The table lists the mean nearest-neighbour distance, effective electron mass and band gap of 10 crystals of three elements, calculated with revTPSS in VASP. Unlike the other columns, the mean atomic mass was derived from the formula rather than calculated.

| crystal | structure | mean nearest-neighbour distance (Å) | electron mass (mₑ) | mean atomic mass (u) | band gap (eV) |
|---|---|---|---|---|---|
| NbFeSb | half-Heusler | 2.56 | 0.3 | 90 | 0.6 |
| NbFeAs | half-Heusler | 2.45 | 0.3 | 75 | 0.6 |
| TlReS4 | I4_1/amd | 2.34 | 0.7 | 86 | 0.8 |
| Ga2CS | P3m1 | 2.07 | 0.4 | 46 | 1.2 |
| LiBiO3 | R-3 | 2.11 | 0.3 | 53 | 1.3 |
| NaCrO2 | C2/m | 2.10 | 1.5 | 27 | 2.0 |
| TaTl3Se4 | I-43m | 2.71 | 0.6 | 139 | 2.2 |
| BSbO4 | P6_422 | 1.54 | 0.4 | 33 | 2.2 |
| Al5InN6 | Cm | 1.91 | 0.3 | 28 | 2.5 |
| La2Sn2O7 | Fd-3m | 2.16 | 0.3 | 57 | 2.9 |

Of the crystals listed, TaTl3Se4 had the largest mean nearest-neighbour distance (2.71 Å) and BSbO4 the smallest (1.54 Å). Crystals with a higher mean atomic mass mostly showed a larger mean nearest-neighbour distance as well. One deviation concerned BSbO4 and NaCrO2. Although BSbO4 had the higher mean atomic mass, with 33 u against 27 u, its mean nearest-neighbour distance (1.54 Å) was smaller than that of NaCrO2 (2.10 Å).